Here we look at 11 films that contain arsenic. For each one, the electron affinity and minimum direct gap were calculated with r2SCAN, using the unnamed plane-wave code. The crystal structures used here had already been relaxed with PBEsol, which is a different method.

| crystal | crystal structure | film | electron affinity (eV) | minimum direct gap (eV) |
|---|---|---|---|---|
| Ga3AlAs4(11-20) | R3m | 6.0 Å | 4.9 | 0.717 |
| MgSnAs2(11-20) | R3m | 8.6 Å | 4.5 | 0.844 |
| In2SbAs(11-20) | R3m | 6.7 Å | 4.5 | 0.805 |
| GaAlAs2(11-20) | R3m | 10.0 Å | 4.4 | 1.488 |
| Cd4As2S(11-20) | P3m1 | 11.1 Å | 4.3 | 0.797 |
| PaSbAs(100) | – | 9 Å, As at the surface | 4.2 | 0.344 |
| Ga3Sb2As(110) | Cmc2_1 | 12.4 Å | 3.8 | 1.274 |
| GaInAs2(11-20) | R3m | 8.3 Å | 3.8 | 1.395 |
| Al3Ga2SbAs4(11-20) | R3m | 4.1 Å | 3.7 | 2.051 |
| Al3InAs4(010) | Cm | 4.1 Å | 3.6 | 2.334 |
| Ga4InAs5(11-20) | R3m | 4.1 Å | 3.6 | 2.028 |

Broadly speaking, where the electron affinity is larger, the minimum direct gap is smaller. Compare MgSnAs2(11-20) with PaSbAs(100). Although MgSnAs2(11-20) has the larger electron affinity of the two (4.5 eV and 4.2 eV), its minimum direct gap of 0.844 eV is larger than the 0.344 eV of PaSbAs(100). Comparing GaAlAs2(11-20) with Ga3Sb2As(110) gives another counter-example. Of the two, GaAlAs2(11-20) has the larger electron affinity, 4.4 eV rather than 3.8 eV, and yet the minimum direct gap of GaAlAs2(11-20), 1.488 eV, is larger than the 1.274 eV found for Ga3Sb2As(110).